## Calculated elastic constant C12, minimum optical phonon frequency and Young's modulus of crystals that contain lead

Listed below are 8 crystals that contain lead. For each, the elastic constant C12, minimum optical phonon frequency and Young's modulus were calculated with PET-OMAD-S, using UPET.

| crystal | structure | C12 (GPa) | min. optical phonon at Γ (cm⁻¹) | Young's modulus (GPa) |
|---|---|---|---|---|
| Li3Pb | Fm-3m | 23 | 187.86 | 36.0 |
| GaPt6Pb | P4/mmm | 178 | 58.04 | 142.7 |
| MgPb2SeS2 | I4/mmm | 52 | 33.20 | 45.3 |
| Lu3PbC | Pm-3m | 37 | 84.90 | 146.7 |
| GePb2C | R3m | 37 | 37.89 | 49.0 |
| Sn2Pb2TeSe3 | P4/mmm | 11 | -60.52 | 57.5 |
| Sr3PbO | Pm-3m | 22 | 70.33 | 85.5 |
| Nb6SnPb | Pm-3 | 107 | 74.35 | 123.2 |

Among these crystals, the minimum optical phonon frequency is highest for Li3Pb (187.86 cm⁻¹). It is lowest for Sn2Pb2TeSe3 (-60.52 cm⁻¹). The Young's modulus and the minimum optical phonon frequency show no clear relation in this table. Imaginary phonon frequencies are listed here as negative values. Where one occurs, the structure is not stable in this form.